# Calculated transverse speed of sound, bulk modulus, shear modulus and formation energy for a set of crystals of space group I-4

Calculations with r2SCAN in VASP provided the transverse speed of sound, bulk modulus, shear modulus and formation energy of the 10 crystals of space group I-4 collected in the following table.

| crystal | transverse speed of sound (km/s) | bulk modulus (GPa) | shear modulus (GPa) | formation energy (eV/atom) |
|---|---|---|---|---|
| Cd2SnPbP4 | 2.335 | 60.5 | 29.1 | -0.076 |
| MgHgGe2As4 | 2.334 | 61.3 | 30.3 | -0.185 |
| Ga4SeC2S | 3.593 | 109.3 | 67.5 | -0.243 |
| Be2SiSnAs4 | 3.371 | 75.3 | 53.2 | -0.264 |
| GaInCdSiAs4 | 2.632 | 66.7 | 36.4 | -0.309 |
| Ga4Si2SeS | 3.083 | 66.4 | 39.5 | -0.320 |
| Be2SiGeP4 | 4.997 | 95.6 | 73.7 | -0.396 |
| Cd4TeSeS2 | 1.732 | 52.9 | 15.7 | -0.711 |
| CaMgInAgSe4 | 1.507 | 44.5 | 9.7 | -1.124 |
| BaSrAgSbO6 | 2.636 | 120.0 | 45.2 | -1.960 |

Within this table, the formation energy and the transverse speed of sound show no clear relation to each other. The values of the formation energy span the interval between -1.960 eV/atom, found for BaSrAgSbO6, and -0.076 eV/atom, found for Cd2SnPbP4.